Formation energy and minimum direct gap for crystals that contain calcium

This table collects 7 crystals that contain calcium together with their formation energy and minimum direct gap. The values come from calculations with HSE06, run in VASP 6.6.1. Unlike the other columns, the mean atomic mass is not calculated from the crystal structure but from the formula alone.

| crystal | mean atomic mass (u) | formation energy (eV/atom) | minimum direct gap (eV) |
|---|---|---|---|
| CaSnO3 (R-3) | 41.36 | -2.3407 | 5.155 |
| CaTiO3 (I4/mcm) | 27.19 | -3.3056 | 3.837 |
| CaNiO2 (Cmcm) | 32.69 | -2.0861 | 3.570 |
| Ca2PbO4 (I4/mmm) | 50.19 | -1.9394 | 3.388 |
| CaMg2AsP (P3m1) | 38.92 | -1.0744 | 2.807 |
| Ca2SiSnP4 (I-4) | 43.86 | -0.6314 | 2.573 |
| Ca2HfSe4 (I4/mmm) | 82.08 | -1.6265 | 1.007 |

The minimum direct gap runs from 1.007 eV for Ca2HfSe4 up to 5.155 eV for CaSnO3. Crystals with a higher formation energy mostly have a smaller minimum direct gap.

Here is one case that does not fit: the formation energy is -2.3407 eV/atom for CaSnO3 and -3.3056 eV/atom for CaTiO3, while the minimum direct gap is 5.155 eV for CaSnO3 and 3.837 eV for CaTiO3, so CaSnO3 has the larger minimum direct gap of the two. On average, the minimum direct gap is 3.987 eV for the 4 crystals that contain oxygen and 2.129 eV for the remaining ones.